I calculated the density of states near the Fermi level and defect formation energy of 6 point defects in crystals that contain carbon with PBEsol in Quantum ESPRESSO, and the results are in the table below.

| crystal | crystal structure | defect | DOS within 0.4 eV of the Fermi level (states/eV per atom) | defect formation energy (eV) |
|---|---|---|---|---|
| Zr4Al2CO | P-3m1 | O vacancy, cell of 31 atoms | 0.53 | 5.253 |
| NbVC2 | R-3m | V vacancy, cell of 27 atoms | 0.39 | 5.102 |
| Ti5Si3C | P6_3/mcm | Si-on-C antisite, cell of 36 atoms | 0.56 | 1.494 |
| SnGeSiC | P3m1 | Sn-on-Ge antisite, cell of 36 atoms | 0.11 | 0.975 |
| TaNbCN | P3m1 | C interstitial, cell of 37 atoms | 0.36 | 0.622 |
| Hf2Ti2CN3 | R-3m | Ti-on-Hf antisite, cell of 32 atoms | 0.31 | 0.069 |

The O vacancy in Zr4Al2CO has the highest defect formation energy in the table, 5.253 eV, and the Ti-on-Hf antisite in Hf2Ti2CN3 the lowest, 0.069 eV. As a rule, a higher density of states near the Fermi level goes with a higher defect formation energy in this table, with some exceptions. Compare the Si-on-C antisite in Ti5Si3C and the O vacancy in Zr4Al2CO: the density of states near the Fermi level is higher for the Si-on-C antisite in Ti5Si3C (0.56 states/eV per atom, against 0.53 states/eV per atom), but the defect formation energy is lower (1.494 eV, against 5.253 eV).

The defect energies assume neutral defects, with atoms exchanged with the pure elements.